### Crystals that contain silicon compared by minimum direct gaps

We calculate the minimum direct gaps of 11 crystals that contain silicon. We use GFN1-xTB and run the calculations in tblite. The table below shows the results. The geometries are those relaxed with PBEsol, not with the method used for the values. No calculation gives the mean atomic mass. We take it from the formula.

| crystal | structure | minimum direct gap (eV) | mean atomic mass (u) |
|---|---|---|---|
| Y3Si6N11 | P4bm | 0.56 | 29.47 |
| SiC | wurtzite | 4.49 | 20.05 |
| Si3Ge | R3m | 0.99 | 39.22 |
| Si3N4 | P31c | 5.24 | 20.04 |
| Si6PbC7 | R3m | 2.28 | 32.84 |
| Si6GeC7 | R3m | 2.99 | 23.23 |
| TiSi6C7 | R3m | 0.84 | 21.46 |
| HfSi3C4 | P3m1 | 1.52 | 38.85 |
| ZrSi3C4 | P3m1 | 0.97 | 27.94 |
| SiC | zinc blende | 3.93 | 20.05 |
| SiC | rock salt | 7.43 | 20.05 |

The minimum direct gap and the mean atomic mass tend to move in opposite directions. A larger minimum direct gap usually goes with a lower mean atomic mass. TiSi6C7 has a minimum direct gap of 0.84 eV and a mean atomic mass of 21.46 u. Si6PbC7 has a larger minimum direct gap, 2.28 eV. Its mean atomic mass, 32.84 u, is nonetheless higher. This pair goes against the trend. Y3Si6N11 shows the smallest minimum direct gap, 0.56 eV. SiC (rock salt) shows the largest, 7.43 eV.